# Calculated defect formation energy, maximum shift of a host atom and outward shift of the neighbours of scandium vacancies in crystals that contain nitrogen

Each row of the table below is one of 8 scandium vacancies in crystals that contain nitrogen. The columns give the defect formation energy, maximum shift of a host atom and outward shift of the neighbours, which we calculated with PET-OMat-S in UPET 0.3.1.

```
crystal      crystal structure                                      defect  defect formation energy (eV)  max. shift of a host atom (Å)  mean outward shift of neighbours (Å)
ScAlN2                  P4/mmm                Sc vacancy, cell of 31 atoms                         8.980                           0.07                                  0.04
Sc2InN3                  P-3m1  Sc vacancy (site 1 of 2), cell of 35 atoms                         8.651                           0.18                                  0.16
Sc3In2N5                  R-3m  Sc vacancy (site 1 of 2), cell of 29 atoms                         8.716                           0.18                                  0.16
YSc2N3                   P-3m1  Sc vacancy (site 2 of 3), cell of 35 atoms                         9.184                           0.18                                  0.18
Sc5GaN6                   C2/m  Sc vacancy (site 3 of 3), cell of 35 atoms                         8.670                           0.22                                  0.14
Sc3AlIn2N6                P31m                Sc vacancy, cell of 35 atoms                         9.812                           0.30                                  0.18
ScIn2N3                 Cmc2_1                Sc vacancy, cell of 23 atoms                         9.565                           0.32                                  0.28
YSc2Al2InN6                 P1  Sc vacancy (site 2 of 2), cell of 35 atoms                         9.033                           0.49                                  0.29
```

The maximum shift of a host atom and the outward shift of the neighbours tended to move together. Crystals whose maximum shift of a host atom was larger mostly had an outward shift of the neighbours that was larger. The trend breaks for the Sc vacancy in Sc5GaN6 and the Sc vacancy in YSc2N3. Although the maximum shift of a host atom of the Sc vacancy in Sc5GaN6 is larger (0.22 Å, compared with 0.18 Å for the Sc vacancy in YSc2N3), the outward shift of the neighbours of the Sc vacancy in Sc5GaN6 is smaller (0.14 Å, compared with 0.18 Å). The largest outward shift of the neighbours in the table belonged to the Sc vacancy in YSc2Al2InN6, with 0.29 Å, and the smallest to the Sc vacancy in ScAlN2, with 0.04 Å.

The defects we considered were neutral. Their energies referred to atoms exchanged with the pure elements.